## Table of surface energy and mean nearest-neighbour distance for films with (001) faces that contain silicon

This section reports calculated values of the surface energy and mean nearest-neighbour distance for 8 films with (001) faces that contain silicon. All calculations were carried out in UPET at the PET-MAD-S 1.6 level.

```
crystal	crystal structure	film	surface energy (J/m²)	mean nearest-neighbour distance (Å)
RuSi(001)	P2_13	16.6 Å	2.33	2.3923
IrSi(001)	P2_13	9.5 Å	1.36	2.4205
TiSi2(001)	Fddd	6.4 Å	1.97	2.4977
TiMo2Si6(001)	C222	19.4 Å	2.01	2.5116
W2MoSi6(001)	C222	19.8 Å	1.87	2.5203
Ti2WSi6(001)	C222	19.4 Å	1.84	2.5379
WSiGe(001)	Cmcm	7.0 Å	1.76	2.5542
HfMoSi(001)	Pnma	12.2 Å	2.70	2.5710
```

No clear relation between mean nearest-neighbour distance and surface energy can be seen in this table. The crystals HfMoSi(001) and RuSi(001) mark the two ends of the range in mean nearest-neighbour distance, with 2.5710 Å and 2.3923 Å, respectively.